Table of calculated bulk modulus and entropy at 298 K for crystals that contain ruthenium

This section reports calculated bulk modulus and entropy at 298 K for 19 crystals that contain ruthenium. All values were obtained with PET-OMAD-S as implemented in UPET.

<table>
<tr><th>crystal</th><th>structure</th><th>bulk modulus (GPa)</th><th>entropy at 298 K (J/(K·mol of atoms))</th></tr>
<tr><td>Pt3Ru</td><td>Cu3Au type</td><td>279.2</td><td>36.5</td></tr>
<tr><td>Pd3Ru</td><td>Cu3Au type</td><td>223.5</td><td>33.4</td></tr>
<tr><td>TaNbRuW</td><td>F-43m</td><td>241.7</td><td>33.3</td></tr>
<tr><td>TaNbRu2Sb2</td><td>P-4m2</td><td>178.4</td><td>32.9</td></tr>
<tr><td>PdRu</td><td>P4/mmm</td><td>262.1</td><td>32.7</td></tr>
<tr><td>Sc4CuRu3</td><td>Im-3m</td><td>128.4</td><td>31.6</td></tr>
<tr><td>LaRu2P2</td><td>I4/mmm</td><td>109.6</td><td>30.4</td></tr>
<tr><td>ScTiRu2</td><td>P4/mmm</td><td>172.0</td><td>28.9</td></tr>
<tr><td>Ti3RuOs2</td><td>P-3m1</td><td>224.3</td><td>28.1</td></tr>
<tr><td>LaYRu4Si4</td><td>Cmmm</td><td>138.1</td><td>27.3</td></tr>
<tr><td>HfNiRuSi2</td><td>I-4m2</td><td>189.6</td><td>27.1</td></tr>
<tr><td>AlRu</td><td>P2_13</td><td>193.5</td><td>25.9</td></tr>
<tr><td>NbAlRu2</td><td>Heusler</td><td>229.8</td><td>25.6</td></tr>
<tr><td>Al3RhRu2</td><td>P-3m1</td><td>200.2</td><td>24.9</td></tr>
<tr><td>Al3NiRhRu</td><td>P4mm</td><td>182.3</td><td>24.8</td></tr>
<tr><td>TiRu4Si3</td><td>Im-3m</td><td>249.2</td><td>24.0</td></tr>
<tr><td>Al3NiRu2</td><td>P-3m1</td><td>192.1</td><td>23.6</td></tr>
<tr><td>Al3Ru2</td><td>I4/mmm</td><td>178.7</td><td>23.3</td></tr>
<tr><td>Al2Ru</td><td>I4/mmm</td><td>166.6</td><td>22.6</td></tr>
</table>

Of the crystals in the table, Pt3Ru has the highest entropy at 298 K at 36.5 J/(K·mol of atoms), and Al2Ru the lowest at 22.6 J/(K·mol of atoms). In this table, the entropy at 298 K shows no clear dependence on the bulk modulus.

Whether all of these crystals can actually be prepared is not determined by the calculations, and several of them exist only on paper.